UPET 0.3.1 was used to calculate the bulk modulus, formation energy and Debye temperature of 9 crystals that contain selenium with PET-MAD-S 1.6, and the results were entered in the table.

```
crystal             bulk modulus (GPa)  formation energy (eV/atom)  elastic Debye temperature (K)
CdHgSeS (P3m1)                    52.2                      -0.519                          168.2
Zr2SeC (R-3m)                    144.2                      -1.372                          491.9
ZnGeSe2 (R-3m)                    70.3                      -0.343                          286.2
Sc4ZnCdSe8 (C2)                   26.6                      -1.390                          170.7
Mg3Zn5CdSe9 (P31m)                53.9                      -1.048                          257.1
ZnCu2GeSe4 (Aem2)                 62.4                      -0.435                          262.9
Hg4TeSe3 (Pmm2)                   43.5                      -0.241                          133.1
CdPb2Se3 (P-3m1)                  53.7                      -0.671                          179.7
Zn2TeSe (R-3m)                    68.1                      -0.378                          272.0
```

No crystal in the table exceeded Zr2SeC in Debye temperature, which came to 491.9 K, and none fell below Hg4TeSe3, at 133.1 K. The table showed a tendency for crystals of higher Debye temperature to have a higher bulk modulus. Compared with CdHgSeS, Sc4ZnCdSe8 had a higher Debye temperature, 170.7 K against 168.2 K, but a lower bulk modulus, 26.6 GPa against 52.2 GPa, contrary to the tendency. The 4 crystals that contain cadmium had a mean Debye temperature of 193.9 K, the others a mean of 289.2 K.